**Calculated band gap and electron affinity of films with (110) faces**

We calculated the band gap and electron affinity of 13 films with (110) faces with PBEsol+D3, using GPAW 26.7.0. The results are collected in the table. Before these calculations, all structures were relaxed with PBEsol.

| crystal | crystal structure | film | band gap (eV) | electron affinity (eV) |
|---|---|---|---|---|
| SiC(110) | zinc blende | 6.2 Å, H-capped | 2.4 | 2.64 |
| Na2ZnGeO4(110) | C222_1 | 10.9 Å | 2.7 | 2.82 |
| MgSe(110) | zinc blende | 6.3 Å | 2.6 | 3.42 |
| ZnS(110) | zinc blende | 7.6 Å | 2.5 | 3.60 |
| InSb(110) | – | 9 Å, Sb at the surface | 0.7 | 3.87 |
| GaSb(110) | zinc blende | 17.3 Å | 0.4 | 4.09 |
| In2SbAs(110) | – | 9 Å, As at the surface | 0.6 | 4.10 |
| ZnSnP2(110) | I-42d | 4.0 Å | 1.1 | 4.29 |
| GaN(110) | zinc blende | 4.8 Å | 1.3 | 4.30 |
| Cu4SeO(110) | P-43m | 13.2 Å | 0.4 | 4.55 |
| BAs(110) | zinc blende | 10.1 Å | 0.4 | 4.66 |
| BPC2(110) | – | 11 Å, B at the surface | 0.4 | 4.69 |
| BP(110) | zinc blende | 12.8 Å | 0.3 | 5.20 |

If one sorts the crystals by band gap, the electron affinity mostly moves the other way: a larger band gap tends to come with a smaller electron affinity. The tendency does not hold for GaN(110) and GaSb(110). With 1.3 eV against 0.4 eV, GaN(110) has the larger band gap, but with 4.30 eV against 4.09 eV, its electron affinity is larger. No crystal in the table exceeds the electron affinity of BP(110), which is 5.20 eV, and none falls below that of SiC(110), which is 2.64 eV.